Calculated values of Debye temperature and entropy at 298 K follow for 6 crystals of space group P6/mmm that contain titanium. Method: PET-OMAD-S. Program: UPET 0.3.1.

| crystal | elastic Debye temperature (K) | entropy at 298 K (J/(K·mol of atoms)) |
|---|---|---|
| Ti | 426.66 | 30.16 |
| Hf3TiB8 | 720.56 | 13.82 |
| HfTi3B8 | 949.11 | 10.87 |
| Mg3TiB8 | 1084.85 | 11.10 |
| MgTi3B8 | 1160.95 | 9.78 |
| TiB2 | 1180.45 | 9.22 |

Sorting by Debye temperature roughly reverses the order by entropy at 298 K. A higher Debye temperature mostly means a lower entropy at 298 K. Compare Mg3TiB8 and HfTi3B8. Debye temperature: 1084.85 K and 949.11 K. Entropy at 298 K: 11.10 J/(K·mol of atoms) and 10.87 J/(K·mol of atoms). So Mg3TiB8 has the higher Debye temperature but the higher entropy at 298 K. The Debye temperature of TiB2 is the highest in the set (1180.45 K). The Debye temperature of Ti is the lowest (426.66 K).